The unnamed code was used with r2SCAN to calculate the work function and net spin moment per atom of 6 films with (10-10) faces. The table gives the results. Relaxation of the structures was done first, with PBE.

```
crystal             crystal structure                    film  work function (eV)  net moment per atom (μB)
Sc4V3In2N9(10-10)                   –  8 Å, In at the surface                4.80                      0.13
NiPd5(10-10)                    P-3m1                   9.6 Å                4.84                      0.48
Ni(10-10)                         hcp                   8.6 Å                4.74                      0.75
Mn3Ga2InNi6(10-10)              P-3m1                  10.8 Å                4.27                      1.21
CoRh(10-10)                      R-3m                   6.1 Å                4.57                      1.54
Mn3CdTe4(10-10)                 P-3m1                   7.3 Å                4.91                      1.76
```

Sorting by the work function does not sort the net spin moment per atom in any clear way. The net spin moment per atom ranges from 0.13 μB for Sc4V3In2N9(10-10) to 1.76 μB for Mn3CdTe4(10-10).